### Calculated density of states near the Fermi level, degree of spin polarisation near the Fermi level and maximum atomic spin moment of crystals that contain cobalt

The values in the table were not taken from experiment but calculated with r2SCAN+rVV10 in VASP: they gave the density of states near the Fermi level, degree of spin polarisation near the Fermi level and maximum atomic spin moment of 9 crystals that contain cobalt. All crystal structures had been relaxed beforehand with PBEsol. The mean atomic mass in the table was not a result of the calculations but followed directly from the formula.

```json
[
  {"crystal": "Mn5Co3", "structure": "Im-3m", "DOS within 0.2 eV of the Fermi level (states/eV per atom)": 0.8, "degree of spin polarisation (%)": 52.36, "max. spin moment of an atom (μB)": 3.566, "mean atomic mass (u)": 56},
  {"crystal": "MnFeCoNi", "structure": "Pmm2", "DOS within 0.2 eV of the Fermi level (states/eV per atom)": 0.7, "degree of spin polarisation (%)": 49.15, "max. spin moment of an atom (μB)": 3.254, "mean atomic mass (u)": 57},
  {"crystal": "CrBe2Co", "structure": "Heusler", "DOS within 0.2 eV of the Fermi level (states/eV per atom)": 0.6, "degree of spin polarisation (%)": 35.92, "max. spin moment of an atom (μB)": 2.708, "mean atomic mass (u)": 32},
  {"crystal": "Fe7Co", "structure": "P-6m2", "DOS within 0.2 eV of the Fermi level (states/eV per atom)": 1.0, "degree of spin polarisation (%)": 75.47, "max. spin moment of an atom (μB)": 2.570, "mean atomic mass (u)": 56},
  {"crystal": "Co6Pd", "structure": "C2/m", "DOS within 0.2 eV of the Fermi level (states/eV per atom)": 0.8, "degree of spin polarisation (%)": 67.75, "max. spin moment of an atom (μB)": 1.954, "mean atomic mass (u)": 66},
  {"crystal": "CoW5", "structure": "Cmmm", "DOS within 0.2 eV of the Fermi level (states/eV per atom)": 0.6, "degree of spin polarisation (%)": 8.96, "max. spin moment of an atom (μB)": 1.816, "mean atomic mass (u)": 163},
  {"crystal": "CoNiCuSn", "structure": "F-43m", "DOS within 0.2 eV of the Fermi level (states/eV per atom)": 0.6, "degree of spin polarisation (%)": 43.62, "max. spin moment of an atom (μB)": 1.584, "mean atomic mass (u)": 75},
  {"crystal": "HfCoWSi2", "structure": "I-4m2", "DOS within 0.2 eV of the Fermi level (states/eV per atom)": 0.6, "degree of spin polarisation (%)": 20.61, "max. spin moment of an atom (μB)": 1.427, "mean atomic mass (u)": 95},
  {"crystal": "Co3Ge2", "structure": "P-6m2", "DOS within 0.2 eV of the Fermi level (states/eV per atom)": 0.7, "degree of spin polarisation (%)": 42.22, "max. spin moment of an atom (μB)": 1.216, "mean atomic mass (u)": 64}
]
```

The table showed a tendency for the degree of spin polarisation near the Fermi level to be higher in crystals whose density of states near the Fermi level was higher. Comparing Co3Ge2 with CoNiCuSn gave a counterexample. The density of states near the Fermi level of Co3Ge2, 0.7 states/eV per atom, was higher than that of CoNiCuSn, 0.6 states/eV per atom, whereas its degree of spin polarisation near the Fermi level, 42.22 %, was lower than the 43.62 % found for CoNiCuSn. The calculations said nothing about whether every one of these crystals can be synthesised. Some are known only as predictions.